### Crystals with the zinc-blende structure: band gaps

For 8 crystals with the zinc-blende structure, the band gaps were computed with r2SCAN, using VASP 6.6.1. The results are given in the table. We took the structures as relaxed with LDA and did not relax them again. Keep in mind that the mean atomic mass is taken from the formula and is not an outcome of the calculations.

```
crystal,mean atomic mass (u),band gap (eV)
ZnSe,72,2.1
SiC,20,1.7
TiC,30,0.6
InAs,95,0.3
InSb,118,0.3
HgSe,140,0.0
WC,98,0.0
TaC,96,0.0
```

Crystals with a higher mean atomic mass mostly have a smaller band gap, though this is a tendency and not a strict rule. Compare InSb with TaC. Although InSb has the higher mean atomic mass (118 u versus 96 u), its band gap of 0.3 eV is larger than the 0.0 eV of TaC.